The table lists the minimum direct gap and effective electron mass of 6 crystals of two elements. All values were calculated with WC in GPAW. Before these calculations, the structures were relaxed with PBE.

```
crystal  structure  minimum direct gap (eV)  electron mass (mₑ)
PbSe      P6_3/mmc                     1.07                 0.2
GaN       wurtzite                     1.69                 0.2
ZnSe      wurtzite                     1.04                 0.1
SiO2        P3_121                     5.99                 0.5
BN        wurtzite                     8.24                 0.6
AlN       wurtzite                     3.95                 0.3
```

Crystals with a larger effective electron mass mostly have a larger minimum direct gap as well. The effective electron mass decreases steadily down the group (BN 0.6 mₑ, AlN 0.3 mₑ, GaN 0.2 mₑ). The effective electron mass is largest for BN and smallest for ZnSe.